Here are 8 point defects in crystals that contain germanium, with their change in volume per atom and maximum gap near the Fermi level as calculated with PBE using GPAW 26.7.0.

```
crystal     crystal structure                      defect  change in volume (%)  max. gap near the Fermi level (eV)
Si5GeN8                  R-3m  Sb-doped, cell of 28 atoms                  5.11                                1.89
ZnCu2GeSe4              I-42m  Mg-doped, cell of 32 atoms                  2.33                                0.44
Si13Ge3                    Cm  In-doped, cell of 32 atoms                  1.82                                0.21
Si3Ge                   P-3m1  Sb-doped, cell of 32 atoms                  1.36                                0.22
SiGe                       Pm  Al-doped, cell of 24 atoms                  1.27                                0.35
SiGeN2O                    Cm   C-doped, cell of 30 atoms                  1.08                                2.00
Si2GeC3                  P3m1                    6.25% Al                  0.69                                1.94
Si4Ge3                     Cm                     12.5% P                 -0.47                                0.29
```

C-doped SiGeN2O tops the list for maximum gap near the Fermi level with 2.00 eV, while In-doped Si13Ge3 comes last with 0.21 eV. Whatever connection there may be between maximum gap near the Fermi level and change in volume per atom, it does not show up in these numbers.